Calculated values: mean nearest-neighbour distance and surface energy of films with (11-20) faces that contain copper

Listed below are the mean nearest-neighbour distance and surface energy of 18 films with (11-20) faces that contain copper. All values were calculated with MACE-MPA-0 in MACE 0.3.16.

```
crystal	crystal structure	film	mean nearest-neighbour distance (Å)	surface energy (J/m²)
LaCuAg(11-20)	P-6m2	9.2 Å	2.8105	0.847
CaZrCu2Sn2(11-20)	R3m	6.7 Å	2.6980	1.058
CuAuSn2(11-20)	P-6m2	6.5 Å	2.6711	0.608
LiCuSn2(11-20)	P-3m1	8.5 Å	2.6483	0.569
CuSn(11-20)	NiAs type	6.2 Å	2.6244	0.684
TiCu(11-20)	WC type	6.6 Å	2.6105	1.502
InNiCu(11-20)	P3m1	4.2 Å	2.5734	0.875
ZnCu(11-20)	R-3m	6.6 Å	2.5509	1.132
CuIr(11-20)	WC type	4.0 Å	2.5095	2.134
CoCuPt(11-20)	P3m1	6.6 Å	2.4660	1.792
CoCu2(11-20)	CdI2 type	5.0 Å	2.4316	1.815
AlNiCu2(11-20)	P3m1	8.0 Å	2.4167	1.434
AlNiCu(11-20)	P3m1	5.3 Å	2.3893	1.454
YCuTeO(11-20)	P3m1	4.0 Å	2.1966	0.335
InCuO2(11-20)	P3m1	7.0 Å	2.0075	0.545
CuScO2(11-20)	P6_3/mmc	8.0 Å	1.8917	1.062
AlInCu2O4(11-20)	P-3m1	4.7 Å	1.8769	0.892
ScGaCu2O4(11-20)	P-3m1	4.6 Å	1.8768	0.996
```

LaCuAg(11-20) has the largest mean nearest-neighbour distance in the table (2.8105 Å), and ScGaCu2O4(11-20) has the smallest mean nearest-neighbour distance (1.8768 Å). In this set, the mean nearest-neighbour distance does not follow the surface energy in any clear way. A pair with similar surface energy but clearly different mean nearest-neighbour distance is InNiCu(11-20) (0.875 J/m², 2.5734 Å) and AlInCu2O4(11-20) (0.892 J/m², 1.8769 Å).